For 9 crystals that contain tantalum I ran r2SCAN calculations in GPAW. The table gives the resulting density of states near the Fermi level, volume per atom and density. I took the mean atomic mass from the formula, not from the calculations.

\begin{tabular}{lrrrr}
\hline
crystal & DOS within 0.2 eV of the Fermi level (states/eV per atom) & volume per atom (Å³) & mean atomic mass (u) & density (g/cm³) \\
\hline
Ta3SiC4 (P-43m) & 0.492 & 13.14 & 77.4 & 9.77 \\
TaCr2WP4 (Amm2) & 0.384 & 13.73 & 74.1 & 8.96 \\
TaGe2Sb (R3m) & 0.532 & 20.75 & 112.0 & 8.96 \\
Ta2VC3 (P-3m1) & 0.402 & 10.47 & 74.8 & 11.87 \\
TaMo (R-3m) & 0.768 & 16.73 & 138.4 & 13.74 \\
TaAl (P4/mmm) & 0.384 & 16.63 & 104.0 & 10.38 \\
HfTaPd2Si4 (Pm) & 0.289 & 15.95 & 85.6 & 8.91 \\
Ta5NbSb2 (P-4m2) & 0.340 & 18.35 & 155.1 & 14.04 \\
TiTaSn2O6 (Pmm2) & 0.253 & 13.13 & 56.2 & 7.11 \\
\hline
\end{tabular}

Crystals with a higher mean atomic mass mostly have a larger volume per atom too. One exception: Ta3SiC4 has a higher mean atomic mass than TaCr2WP4, 77.4 u against 74.1 u, but its volume per atom is smaller, 13.14 Å³ against 13.73 Å³. TaGe2Sb has the largest volume per atom in the table, 20.75 Å³. Ta2VC3 has the smallest, 10.47 Å³.